Substitution energy and density of states near the Fermi level of point defects in crystals that contain vanadium

The table lists substitution energy and density of states near the Fermi level for 16 point defects in crystals that contain vanadium. All values were calculated with r2SCAN in the unnamed plane-wave code.

```
crystal,crystal structure,defect,substitution energy (eV),DOS within 0.4 eV of the Fermi level (states/eV per atom)
VIr3,Cu3Au type,"W-doped, cell of 32 atoms",0.799,0.59
VZn3,Cu3Au type,"In-doped, cell of 32 atoms",0.369,0.46
V5S4,I4/m,"I-doped, cell of 27 atoms",3.377,0.65
V3Si,Pm-3n,"Fe-doped, cell of 32 atoms",0.121,1.08
TaVC2,R-3m,"Ti-doped, cell of 28 atoms",-0.972,0.40
V3Pt,Pm-3n,"Nb-doped, cell of 32 atoms",0.302,1.15
TaV2,cubic Laves,"Sc-doped, cell of 24 atoms",1.717,1.49
V2AlC,P6_3/mmc,"N-doped, cell of 32 atoms",-1.217,0.54
VRu,CsCl type,"Mo-doped, cell of 32 atoms",0.937,1.24
ZrVN2,P-3m1,"Nb-doped, −4.5% biaxial strain in the (0001) plane, cell of 36 atoms",-0.075,0.50
V5Mo,P-3m1,"W-doped, cell of 36 atoms",-0.127,1.31
VRh,P4/mmm,"W-doped, cell of 32 atoms",0.547,1.00
VO2,P4_2/mnm,"Rh-doped, cell of 24 atoms",4.678,0.34
V2N3,P-3m1,"Ni-doped, cell of 35 atoms",3.356,0.43
Ti6TaVC4,Cm,"Hf-doped, cell of 24 atoms",0.228,0.60
V,bcc,"Ti-doped, cell of 32 atoms",0.335,1.60
```

- For Ti-doped V, the density of states near the Fermi level is 1.60 states/eV per atom. No other crystal in the table reaches this value. At the other end, Rh-doped VO2 has the lowest density of states near the Fermi level, 0.34 states/eV per atom.
- No clear tendency links the substitution energy to the density of states near the Fermi level in these data.
- The 3 crystals that contain carbon have a mean density of states near the Fermi level of 0.51 states/eV per atom. The other crystals have a mean density of states near the Fermi level of 0.91 states/eV per atom.

All defects are treated as neutral. The defect energies assume that atoms are exchanged with the pure elements.